**Electron affinity and band gap of films that contain tin**

Below are calculated electron affinity and band gap for 9 films that contain tin. Method: revPBE, program: GPAW. The crystal structures were relaxed with PBEsol beforehand.

```
crystal             crystal structure             film  electron affinity (eV)  band gap (eV)
Ba2SnO4(001)                   I4/mmm           19.9 Å                    1.12          2.468
ZnSnTeC(11-20)                    R3m            3.8 Å                    3.57          1.351
WSnTe2S2(110)                    Imm2            5.4 Å                    4.46          0.543
Na2CdSnSe4(010)                  C2/m            9.9 Å                    4.19          0.536
Si3GeSn2(100)                    Imm2  8.2 Å, H-capped                    3.50          0.951
SnTe(001)                   rock salt            9.4 Å                    3.59          0.342
CsRbSnF6(11-20)                  P3m1            9.3 Å                    2.87          4.949
Ge3Sn3Te3SeS2(010)                 Cm            6.2 Å                    3.69          0.602
Si2GeSn(11-20)                    R3m  4.1 Å, H-capped                    2.81          2.118
```

Band gap and electron affinity tend to move in opposite directions here. The crystals with a larger band gap mostly show a smaller electron affinity. This does not hold for WSnTe2S2(110) and SnTe(001), though: the band gap of WSnTe2S2(110) is larger (0.543 eV compared with 0.342 eV), yet its electron affinity is larger than that of SnTe(001) (4.46 eV compared with 3.59 eV). For the 4 crystals that contain tellurium, the electron affinity averages 3.83 eV. The others average 2.90 eV.